Gathered in the table are 9 crystals that contain aluminium, together with their elastic constant C12, density and formation energy as calculated with UPET using PET-MAD-S 1.6. The column of mean atomic masses derives from the formulas and not from the calculations.

```json
[
  {"crystal": "AlCdS2F", "structure": "P4/mmm", "C12 (GPa)": 99.3, "mean atomic mass (u)": 45, "density (g/cm³)": 4.570, "formation energy (eV/atom)": -1.48},
  {"crystal": "Al8SbAs3P4", "structure": "R3m", "C12 (GPa)": 41.9, "mean atomic mass (u)": 43, "density (g/cm³)": 3.170, "formation energy (eV/atom)": -0.59},
  {"crystal": "HfTaAl4", "structure": "F-43m", "C12 (GPa)": 61.9, "mean atomic mass (u)": 78, "density (g/cm³)": 8.009, "formation energy (eV/atom)": -0.40},
  {"crystal": "AlCd", "structure": "Fd-3m", "C12 (GPa)": 78.5, "mean atomic mass (u)": 70, "density (g/cm³)": 5.936, "formation energy (eV/atom)": 0.24},
  {"crystal": "Al5AsP4", "structure": "R3m", "C12 (GPa)": 46.7, "mean atomic mass (u)": 33, "density (g/cm³)": 2.641, "formation energy (eV/atom)": -0.71},
  {"crystal": "AlIr", "structure": "CsCl type", "C12 (GPa)": 136.9, "mean atomic mass (u)": 110, "density (g/cm³)": 13.511, "formation energy (eV/atom)": -1.05},
  {"crystal": "AlCuPt2", "structure": "I-4m2", "C12 (GPa)": 184.6, "mean atomic mass (u)": 120, "density (g/cm³)": 14.164, "formation energy (eV/atom)": -0.61},
  {"crystal": "V2Al5", "structure": "P4/mbm", "C12 (GPa)": 75.2, "mean atomic mass (u)": 34, "density (g/cm³)": 3.656, "formation energy (eV/atom)": -0.23},
  {"crystal": "AlInSbN", "structure": "P3m1", "C12 (GPa)": 50.9, "mean atomic mass (u)": 69, "density (g/cm³)": 5.343, "formation energy (eV/atom)": -0.11}
]
```

The highest elastic constant C12 in the set belongs to AlCuPt2 (184.6 GPa), and the lowest to Al8SbAs3P4 (41.9 GPa). The data suggest that the density is generally higher in crystals whose elastic constant C12 is higher. A counterexample is provided by AlCdS2F, whose elastic constant C12 is higher than that of HfTaAl4 (99.3 GPa against 61.9 GPa) while its density is lower (4.570 g/cm³ against 8.009 g/cm³).